### Calculated bulk modulus, mean nearest-neighbour distance and Fermi velocity of crystals of space group I4/mmm

Consider the following 9 crystals of space group I4/mmm. Their bulk modulus, mean nearest-neighbour distance and Fermi velocity were calculated using VASP 6.6.1 at the r2SCAN level, and the results are given in the table.

```
crystal,bulk modulus (GPa),mean nearest-neighbour distance (Å),mean Fermi velocity (×10⁵ m/s)
V2Ga,171.3,2.57,2.894
V2Al,161.4,2.57,2.988
V2Sn,160.4,2.64,3.363
AlCu2,146.9,2.52,11.073
V2In,144.7,2.63,3.799
Al2Ni,140.5,2.54,7.979
HfAl3,116.0,2.81,6.936
AlAg2,111.1,2.73,12.741
Al2Cu,111.0,2.61,11.768
```

The bulk modulus is highest for V2Ga (171.3 GPa) and lowest for Al2Cu (111.0 GPa). Crystals with a higher Fermi velocity tend, on the whole, to have a lower bulk modulus. Compare AlCu2 with HfAl3. The Fermi velocity of AlCu2 is higher (11.073 ×10⁵ m/s against 6.936 ×10⁵ m/s), while its bulk modulus is higher (146.9 GPa against 116.0 GPa).